## The formation energy, mean nearest-neighbour distance, density and effective electron mass of crystals that contain oxygen

Using SIESTA at the PBE+D3 level, we calculated the formation energy, mean nearest-neighbour distance, density and effective electron mass of 12 crystals that contain oxygen. The table summarizes the results.

| crystal | formation energy (eV/atom) | mean nearest-neighbour distance (Å) | density (g/cm³) | electron mass (mₑ) |
|---|---|---|---|---|
| Na2CO3 (C2/m) | -1.86 | 1.680 | 2.54 | 0.62 |
| AlInP6O18 (P1) | -2.15 | 1.574 | 3.18 | 1.05 |
| Na2ZnSiO4 (C222_1) | -2.22 | 1.850 | 3.31 | 0.41 |
| SiGeAs2O (P2_1) | -0.52 | 2.011 | 4.26 | 0.31 |
| Ge2As2O (Cmc2_1) | -0.35 | 2.119 | 4.78 | 0.27 |
| Ba3In2Se3O3 (Imm2) | -1.74 | 2.480 | 5.44 | 0.33 |
| Ba2Sr3CdO6 (Pmm2) | -2.65 | 2.527 | 5.80 | 0.42 |
| ZnSnO3 (C2/m) | -1.56 | 1.986 | 6.06 | 0.15 |
| Ba5CdO6 (Pmmm) | -2.53 | 2.648 | 6.22 | 0.45 |
| MgZn2CdO4 (I4/mmm) | -1.67 | 2.106 | 6.31 | 0.18 |
| Cd2Bi2BrClO4 (Pm) | -1.22 | 2.311 | 6.67 | 0.58 |
| In2Ag3BiO6 (C2/m) | -1.05 | 2.147 | 7.22 | 0.91 |

At the extremes of mean nearest-neighbour distance lie Ba5CdO6, with 2.648 Å, and AlInP6O18, with 1.574 Å. Crystals with a higher density tend to have a larger mean nearest-neighbour distance as well.

MgZn2CdO4 departs from this trend: its density of 6.31 g/cm³ exceeds the 5.44 g/cm³ of Ba3In2Se3O3, yet its mean nearest-neighbour distance of 2.106 Å is smaller than the 2.480 Å of Ba3In2Se3O3. With similar densities of 6.22 g/cm³ and 6.31 g/cm³, Ba5CdO6 and MgZn2CdO4 still differ markedly in mean nearest-neighbour distance: 2.648 Å against 2.106 Å.